Table of band gap, density of states near the Fermi level, mean nearest-neighbour distance and formation energy, calculated with LDA in SIESTA, covering 18 crystals that contain iodine.

| crystal | structure | band gap (eV) | DOS within 0.2 eV of the Fermi level (states/eV per atom) | mean nearest-neighbour distance (Å) | formation energy (eV/atom) |
|---|---|---|---|---|---|
| MgSiI2O2 | Pmm2 | 0.0 | 0.2 | 2.169 | -1.999 |
| MgGeI2O2 | Pmm2 | 0.0 | 0.4 | 2.267 | -1.742 |
| MgPbI2O2 | Pmm2 | 0.0 | 0.5 | 2.414 | -1.586 |
| YCI | C2/m | 0.0 | 0.3 | 2.235 | -1.141 |
| SrZrC2I2 | Cm | 0.0 | 0.4 | 2.262 | -0.887 |
| ScAuIN | R3m | 0.0 | 0.0 | 2.446 | -0.873 |
| Li4AsI | I4/mmm | 0.0 | 0.1 | 2.782 | -0.697 |
| ScPd5I2 | I4/mmm | 0.0 | 0.4 | 2.718 | -0.687 |
| AlAuI4 | R-3m | 0.0 | 0.8 | 2.883 | -0.613 |
| NbPI | P3m1 | 0.0 | 1.1 | 2.596 | -0.507 |
| NbWI2N2 | Cm | 0.0 | 0.4 | 2.297 | -0.470 |
| TaPtAs2I2 | Pm | 0.0 | 0.4 | 2.616 | -0.327 |
| BiI | CsCl type | 0.0 | 0.8 | 3.410 | -0.318 |
| NbSbI | P3m1 | 0.0 | 0.8 | 2.799 | -0.284 |
| SnBi2P2I2 | R3m | 0.0 | 0.6 | 2.925 | -0.134 |
| InAuIN | R3m | 0.0 | 0.4 | 2.513 | 0.216 |
| WMoSb2I2 | P-6m2 | 0.0 | 0.9 | 2.777 | 0.265 |
| WSbI | P-6m2 | 0.0 | 0.9 | 2.785 | 0.388 |

Most crystals with a higher formation energy have a larger mean nearest-neighbour distance too, but the trend is not strict. The trend fails for InAuIN and AlAuI4. Although the formation energy of InAuIN is higher (0.216 eV/atom, against -0.613 eV/atom), its mean nearest-neighbour distance is smaller, at 2.513 Å against 2.883 Å. For the 3 entries that contain magnesium, the mean formation energy comes to -1.776 eV/atom, against -0.405 eV/atom for the others.

LDA tends to give band gaps below the measured values.